The following table gives the ionisation energy, electron affinity and minimum direct gap for 9 films with (11-20) faces. The values are results of HSE06@PBE calculations run in GPAW 26.7.0. The crystal structures had been relaxed with PBEsol beforehand.

| crystal | crystal structure | film | ionisation energy (eV) | electron affinity (eV) | minimum direct gap (eV) |
|---|---|---|---|---|---|
| BaZrS3(11-20) | P3m1 | 6.7 Å | 6.0 | 3.128 | 2.97 |
| MgZn3Se2S2(11-20) | P3m1 | 5.9 Å | 6.7 | 3.121 | 3.56 |
| GaAlAs2(11-20) | R3m | 14.0 Å | 5.5 | 4.086 | 1.80 |
| SiGe(11-20) | wurtzite | 5.9 Å, H-capped | 5.5 | 2.652 | 3.25 |
| ZnCdSe2(11-20) | P3m1 | 4.1 Å | 6.6 | 3.317 | 3.30 |
| AlGa2AsP2(11-20) | P3m1 | 7.8 Å | 5.7 | 3.945 | 2.18 |
| LaYO3(11-20) | P-3m1 | 5.7 Å | 5.0 | 1.205 | 3.94 |
| SnC(11-20) | wurtzite | 3.5 Å, H-capped | 6.0 | 1.395 | 4.97 |
| Y2O3(11-20) | P-3m1 | 5.5 Å | 5.1 | 1.406 | 3.75 |

Of all crystals listed, SnC(11-20) shows the largest minimum direct gap (4.97 eV). At the other end of the range stands GaAlAs2(11-20), with 1.80 eV. The minimum direct gap and the electron affinity show a broad tendency to run in opposite directions. Crystals with a larger minimum direct gap mostly have a smaller electron affinity. A counterexample is provided by MgZn3Se2S2(11-20) and SiGe(11-20). The former has the larger minimum direct gap, 3.56 eV as opposed to 3.25 eV, but the larger electron affinity, 3.121 eV as opposed to 2.652 eV.